Mean nearest-neighbour distance, transverse speed of sound and elastic constant C11 of crystals that contain tin

The mean nearest-neighbour distance, transverse speed of sound and elastic constant C11 listed here for 10 crystals that contain tin are calculated values (PBEsol, the unnamed code).

```json
[
  {"crystal": "CsSnBr3", "structure": "cubic perovskite", "mean nearest-neighbour distance (Å)": 3.1147, "transverse speed of sound (km/s)": 1.489, "C11 (GPa)": 52.8},
  {"crystal": "Sn3PbSe4", "structure": "Pm-3m", "mean nearest-neighbour distance (Å)": 2.9971, "transverse speed of sound (km/s)": 2.109, "C11 (GPa)": 143.8},
  {"crystal": "AuPdSn4", "structure": "P4/mmm", "mean nearest-neighbour distance (Å)": 2.8183, "transverse speed of sound (km/s)": 0.966, "C11 (GPa)": 97.8},
  {"crystal": "MnNiSn", "structure": "P6_3/mmc", "mean nearest-neighbour distance (Å)": 2.5516, "transverse speed of sound (km/s)": 2.319, "C11 (GPa)": 214.9},
  {"crystal": "SiGe3Sn2", "structure": "P3m1", "mean nearest-neighbour distance (Å)": 2.5170, "transverse speed of sound (km/s)": 2.625, "C11 (GPa)": 108.9},
  {"crystal": "MgAg2SnS4", "structure": "I-42m", "mean nearest-neighbour distance (Å)": 2.4488, "transverse speed of sound (km/s)": 1.857, "C11 (GPa)": 70.8},
  {"crystal": "Si2Ge3Sn", "structure": "P3m1", "mean nearest-neighbour distance (Å)": 2.4315, "transverse speed of sound (km/s)": 3.058, "C11 (GPa)": 127.4},
  {"crystal": "Si14GeSn", "structure": "P-42m", "mean nearest-neighbour distance (Å)": 2.3739, "transverse speed of sound (km/s)": 4.416, "C11 (GPa)": 144.7},
  {"crystal": "Si14SnC", "structure": "P-42m", "mean nearest-neighbour distance (Å)": 2.2330, "transverse speed of sound (km/s)": 4.494, "C11 (GPa)": 157.4},
  {"crystal": "Mg2TiSnO6", "structure": "R3", "mean nearest-neighbour distance (Å)": 1.9722, "transverse speed of sound (km/s)": 4.068, "C11 (GPa)": 296.3}
]
```

The mean nearest-neighbour distance ranges from 1.9722 Å for Mg2TiSnO6 to 3.1147 Å for CsSnBr3. Crystals with a higher transverse speed of sound tend to have a smaller mean nearest-neighbour distance. An exception: MnNiSn has a higher transverse speed of sound than MgAg2SnS4 (2.319 km/s against 1.857 km/s), yet its mean nearest-neighbour distance is larger (2.5516 Å against 2.4488 Å).